### Crystals of four elements: calculated minimum direct gap, maximum zone-centre phonon frequency without LO shift and refractive index

The following table contains calculated minimum direct gap, maximum zone-centre phonon frequency without LO shift and refractive index for 15 crystals of four elements. All calculations used PBEsol and were run in VASP 6.6.1.

| crystal | structure | minimum direct gap (eV) | max. phonon at Γ, no LO shift (cm⁻¹) | long-wavelength refractive index |
|---|---|---|---|---|
| ZnAlAsSe | R3m | 1.3 | 363.6 | 2.91 |
| MgPbTeSe | P3m1 | 1.4 | 275.2 | 2.81 |
| ZrHfSe2S2 | C2 | 1.9 | 376.3 | 2.46 |
| Na2TaNbO6 | Pmm2 | 2.1 | 879.2 | 2.31 |
| CsCdN3O6 | R3 | 2.3 | 1384.2 | 1.77 |
| KGaSnO4 | P6_3 | 2.4 | 884.7 | 1.78 |
| ScAl2InO6 | Imm2 | 2.4 | 735.8 | 2.12 |
| Mg2HfTiO6 | I4/m | 2.6 | 900.2 | 2.30 |
| BaTaSbO6 | F-43m | 2.6 | 883.6 | 2.17 |
| ScNbPb2O6 | Amm2 | 2.7 | 732.8 | 2.51 |
| NaTi2BiO6 | C2/m | 2.8 | 846.1 | 2.15 |
| Sr2BN2Cl | R-3m | 2.9 | 1736.3 | 1.87 |
| LuNbSi2O8 | I-4m2 | 3.0 | 1051.9 | 2.11 |
| Cs2CdSe2O6 | R-3m | 3.9 | 778.7 | 1.86 |
| Sr2ZrSnO6 | I4/m | 4.1 | 778.0 | 2.09 |

On the whole, the maximum zone-centre phonon frequency without LO shift tends to be lower where the refractive index is higher. The trend does not hold for Mg2HfTiO6 and Cs2CdSe2O6. The refractive index is higher for Mg2HfTiO6 (2.30) than for Cs2CdSe2O6 (1.86), but the maximum zone-centre phonon frequency without LO shift of Mg2HfTiO6, 900.2 cm⁻¹, is higher than the 778.7 cm⁻¹ of Cs2CdSe2O6. Na2TaNbO6 and ScAl2InO6 also run counter to the trend: although the refractive index of Na2TaNbO6 is higher (2.31 compared with 2.12), its maximum zone-centre phonon frequency without LO shift, at 879.2 cm⁻¹, is higher than that of ScAl2InO6, at 735.8 cm⁻¹. A similar refractive index does not imply a similar maximum zone-centre phonon frequency without LO shift: Sr2BN2Cl and Cs2CdSe2O6 have a refractive index of 1.87 and 1.86 respectively, whereas their maximum zone-centre phonon frequencies without LO shift are 1736.3 cm⁻¹ and 778.7 cm⁻¹. The mean refractive index is 2.11 for the 11 crystals that contain oxygen and 2.51 for those that do not.